For 7 crystals that contain magnesium, the mean nearest-neighbour distance, density and band gap were calculated with vdW-DF-C09. The calculations were done in SIESTA 5.4.2. The table shows the results. The mean atomic mass is not a calculated result. It follows directly from the chemical formula.

| crystal | mean nearest-neighbour distance (Å) | mean atomic mass (u) | density (g/cm³) | band gap (eV) |
|---|---|---|---|---|
| LiMg7 (P-6m2) | 3.1259 | 22 | 1.666 | 0.0 |
| Mg4Sc (I4/m) | 3.0810 | 28 | 2.085 | 0.0 |
| MgSe (NiAs type) | 2.7471 | 52 | 4.138 | 2.4 |
| MgCdSe2 (P3m1) | 2.6040 | 74 | 4.432 | 1.4 |
| MgSe (zinc blende) | 2.5926 | 52 | 3.196 | 2.7 |
| MgZnCd2S4 (Cm) | 2.4235 | 55 | 3.964 | 1.7 |
| CsMgF3 (cubic perovskite) | 2.2723 | 43 | 4.812 | 6.9 |

Most crystals with a larger band gap show a smaller mean nearest-neighbour distance. This does not have to hold for every pair. One exception can be seen when MgSe (NiAs type) is compared with MgCdSe2. MgSe (NiAs type) has the larger band gap, 2.4 eV against 1.4 eV. But its mean nearest-neighbour distance is larger, 2.7471 Å against 2.6040 Å. Among these crystals, the mean nearest-neighbour distance is largest for LiMg7, with 3.1259 Å. It is smallest for CsMgF3, with 2.2723 Å.